Below are 13 films that contain sodium with their band gap, surface energy, electron affinity and ionisation energy. All values were calculated with PBEsol using VASP.

| crystal | crystal structure | film | band gap (eV) | surface energy (J/m²) | electron affinity (eV) | ionisation energy (eV) |
|---|---|---|---|---|---|---|
| NaN3(100) | C2/m | 11.8 Å | 4.13 | 0.2 | 1.4 | 5.569 |
| Na2HF(110) | P4/mmm | 9.4 Å | 3.68 | 0.2 | 0.7 | 4.365 |
| Na4SeS(101) | P4/mmm | 7.7 Å | 2.21 | 0.3 | 1.8 | 4.027 |
| Na3LiS4(11-20) | P-6m2 | 8.6 Å | 1.28 | 0.4 | 2.9 | 4.141 |
| Na4SnS4(001) | P-42_1c | 6.9 Å | 2.14 | 0.4 | 3.8 | 5.927 |
| NaCuSe(100) | P4/nmm | 6.0 Å | 0.34 | 0.4 | 3.2 | 3.499 |
| Na2PdC2(11-20) | P-3m1 | 8.9 Å | 0.58 | 0.4 | 3.2 | 3.730 |
| NaLaO2(001) | I4_1/amd | 5.7 Å | 2.11 | 0.5 | 1.2 | 3.314 |
| BaNaBi(10-10) | P-62m | 22.3 Å | 0.30 | 0.6 | 2.4 | 2.707 |
| NaZnP(100) | P4/nmm | 6.0 Å | 0.46 | 0.7 | 3.4 | 3.860 |
| NaNbO3(10-11) | R-3 | 13.3 Å | 3.84 | 0.7 | 2.7 | 6.533 |
| NaLiAsPN4(100) | I-4 | 9.9 Å | 1.27 | 1.8 | 3.2 | 4.515 |
| NaLiAl2O4(010) | C2/m | 4.3 Å | 2.42 | 2.0 | 2.6 | 4.975 |

Of all entries, NaN3(100) has the largest band gap, at 4.13 eV, and BaNaBi(10-10) the smallest, at 0.30 eV. As a rule, a higher ionisation energy goes with a larger band gap, though not in every case. Compare Na4SnS4(001) with Na2HF(110): ionisation energy 5.927 eV against 4.365 eV, band gap 2.14 eV against 3.68 eV. The ionisation energy of Na4SnS4(001) is higher, yet its band gap is smaller. The trend fails for NaZnP(100) and NaLaO2(001) as well: although NaZnP(100) has the higher ionisation energy of the two (3.860 eV, compared with 3.314 eV for NaLaO2(001)), its band gap of 0.46 eV is smaller than the 2.11 eV of NaLaO2(001).